Maximum atomic spin moment, density and mean nearest-neighbour distance in a set of crystals that contain europium

For 10 crystals that contain europium, I calculated maximum atomic spin moment, density and mean nearest-neighbour distance with r2SCAN in the unnamed plane-wave code, and the table collects them.

```
crystal     structure  max. spin moment of an atom (μB)  density (g/cm³)  mean nearest-neighbour distance (Å)
CaEu          WC type                              7.43              3.6                               3.9268
Eu3Te2S         P-3m1                              6.87              6.5                               3.1291
Eu2TeS         P4/mmm                              6.86              6.3                               3.1277
Sr3EuSi8          R32                              6.85              3.8                               2.6664
Eu3BiP          P-6m2                              6.82              5.8                               2.9844
KEuAg5Pd5        Cmm2                              6.79              8.8                               2.8179
EuSn3      Cu3Au type                              6.78              7.8                               3.3632
KEuCu5Pd5        Cmm2                              6.71              8.5                               2.6054
SrEuO2           P2/m                              6.66              6.8                               2.5386
EuTiO3         I4/mcm                              6.59              7.0                               2.0790
```

For EuTiO3 the mean nearest-neighbour distance is 2.0790 Å, the smallest in the set, whereas CaEu reaches 3.9268 Å, the largest. By and large, the maximum atomic spin moment is larger for crystals whose mean nearest-neighbour distance is larger. EuSn3 goes against this: its mean nearest-neighbour distance is larger than that of Sr3EuSi8 (3.3632 Å against 2.6664 Å), yet its maximum atomic spin moment is smaller, 6.78 μB against 6.85 μB.